The following mean nearest-neighbour distance and surface energy of 10 films with (11-20) faces were calculated with SevenNet 0.13.0 at the SevenNet-0 level.

```
crystal           crystal structure    film  mean nearest-neighbour distance (Å)  surface energy (J/m²)
BaPbSeS(11-20)                  R3m   4.5 Å                                 2.78                   0.27
CaSi2(11-20)                   R-3m   7.6 Å                                 2.61                   0.78
FePd(11-20)                    R-3m   6.8 Å                                 2.53                   2.03
AlInSbP(11-20)                 P3m1   6.4 Å                                 2.52                   0.32
Al2SbAs(11-20)                  R3m   8.4 Å                                 2.49                   0.45
Al2NiCuPt(11-20)               P3m1   4.1 Å                                 2.45                   1.37
Zn5Se2S3(11-20)                 R3m   7.7 Å                                 2.33                   0.37
Nb2C(11-20)               CdI2 type   6.2 Å                                 2.12                   2.82
ScAlO3(11-20)                   R3c  10.2 Å                                 1.90                   1.40
GeC5(11-20)                    P3m1   5.5 Å                                 1.48                  −1.95
```

The mean nearest-neighbour distance ranges from 1.48 Å for GeC5(11-20) to 2.78 Å for BaPbSeS(11-20). Knowing the mean nearest-neighbour distance of a crystal here says little about its surface energy.